Calculated c-axis Drude plasma energy, maximum zone-centre phonon frequency without LO shift and c-axis product of resistivity and mean free path for crystals that contain molybdenum

In this section we look at 10 crystals that contain molybdenum, whose c-axis Drude plasma energy, maximum zone-centre phonon frequency without LO shift and c-axis product of resistivity and mean free path were calculated with r2SCAN in the unnamed code and are given in the table below.

| crystal | structure | c-axis Drude plasma energy (eV) | max. phonon at Γ, no LO shift (cm⁻¹) | c-axis product of resistivity and mean free path (×10⁻¹⁶ Ω m²) |
|---|---|---|---|---|
| TiMoSi | I4_1md | 2.0 | 424 | 32.4 |
| MoC | WC type | 3.8 | 602 | 20.2 |
| RuMoGe | P-6m2 | 4.6 | 288 | 16.2 |
| MoSb | WC type | 4.6 | 249 | 14.5 |
| ZrMoN | P3m1 | 4.8 | 540 | 14.4 |
| HfMoN | P3m1 | 4.8 | 556 | 14.3 |
| Ta2MoN3 | P-6 | 3.9 | 673 | 13.6 |
| W2Mo3 | I4/mmm | 7.6 | 249 | 7.9 |
| W2Mo | P-3m1 | 7.9 | 232 | 7.7 |
| Co2RuMo | P4/mmm | 5.8 | 239 | 7.4 |

The maximum zone-centre phonon frequency without LO shift is highest for Ta2MoN3, where it reaches 673 cm⁻¹, and lowest for W2Mo, where it comes to 232 cm⁻¹. We can see a general tendency here: where the maximum zone-centre phonon frequency without LO shift is higher, the c-axis Drude plasma energy is mostly lower.

Looking closely, ZrMoN and RuMoGe do not fit the pattern. The maximum zone-centre phonon frequency without LO shift is 540 cm⁻¹ for ZrMoN and 288 cm⁻¹ for RuMoGe, while the c-axis Drude plasma energy is 4.8 eV for ZrMoN and 4.6 eV for RuMoGe, so the c-axis Drude plasma energy of ZrMoN is higher. If we separate out the 3 crystals that contain nitrogen, their mean maximum zone-centre phonon frequency without LO shift comes to 590 cm⁻¹, compared with 326 cm⁻¹ for the others.